## Point defects in crystals that contain silicon: change in volume per atom and distance to the site's neighbours

These 16 point defects in crystals that contain silicon are listed with their change in volume per atom and distance to the site's neighbours, which we calculated with PET-MAD-S 1.6 in UPET 0.3.1.

| crystal | crystal structure | defect | change in volume (%) | mean distance to neighbours (Å) |
|---|---|---|---|---|
| LuNbSi2O8 | I-4m2 | In-doped, cell of 48 atoms | 2.96 | 1.980 |
| Pd2Si | P-62m | As-doped, cell of 27 atoms | 1.10 | 2.643 |
| TaWSi4 | C2/m | 25% Nb | 1.01 | 2.662 |
| Si5Ge5Pb2 | P3m1 | Bi-doped, cell of 36 atoms | 0.73 | 2.642 |
| WSi2 | P6_222 | 5.56% S | 0.70 | 2.649 |
| AlW2Si3 | P4mm | Ge-doped, cell of 24 atoms | 0.66 | 2.680 |
| TiTaSi4 | Amm2 | 5% Ge | 0.62 | 2.614 |
| SrSi2 | P4_132 | Ge-doped, cell of 24 atoms | 0.58 | 2.455 |
| HfTiSi2 | Pmn2_1 | As-doped, cell of 32 atoms | 0.38 | 2.676 |
| ZrCuSi2 | P4/nmm | Ge-doped, −1% biaxial strain in the (001) plane, cell of 32 atoms | 0.32 | 2.460 |
| Si3Ge | P-4m2 | Ga-doped, cell of 32 atoms | 0.20 | 2.388 |
| TiSi | Pnma | 6.25% Nb | 0.11 | 2.645 |
| W2Si3C5 | P3m1 | 6.67% N | -0.65 | 2.009 |
| Mg14SiSb | P-6m2 | 7.14% Li | -1.12 | 3.148 |
| SiGe2SnO8 | C2/m | Al-doped, cell of 48 atoms | -1.54 | 1.912 |
| Cu2HgSiTe4 | I-42m | B-doped, cell of 32 atoms | -2.52 | 2.322 |

The largest change in volume per atom belongs to In-doped LuNbSi2O8, at 2.96 %, and the smallest change in volume per atom to B-doped Cu2HgSiTe4, at -2.52 %. Plot change in volume per atom against distance to the site's neighbours for this set and you get a scatter without an obvious trend. Same distance to the site's neighbours roughly, 1.980 Å for In-doped LuNbSi2O8 and 2.009 Å for W2Si3C5 with 6.67% N, but a clear gap in change in volume per atom, 2.96 % against -0.65 %.